Calculated density, degree of spin polarisation near the Fermi level and volume per atom for crystals that contain palladium

Below are density, degree of spin polarisation near the Fermi level and volume per atom of 6 crystals that contain palladium. We calculated them with Quantum ESPRESSO at the PBEsol level.

```
crystal,structure,density (g/cm³),degree of spin polarisation (%),volume per atom (Å³)
Mn2FePd,P4/mmm,9.03,53.2,12.51
CoPdGe2,Pmm2,9.32,51.8,13.84
Fe2CoPd,P4/mmm,9.49,59.2,12.12
MnInAgPd,F-43m,9.76,29.9,16.33
InFeAgPd,F-43m,10.06,52.6,15.89
InAgPdRe,F-43m,12.95,0.5,16.52
```

In this table, the volume per atom tends to drop as the degree of spin polarisation near the Fermi level rises. Compare InFeAgPd (degree of spin polarisation near the Fermi level 52.6 %, volume per atom 15.89 Å³) with CoPdGe2 (degree of spin polarisation near the Fermi level 51.8 %, volume per atom 13.84 Å³). Here the crystal with the higher degree of spin polarisation near the Fermi level has the larger volume per atom.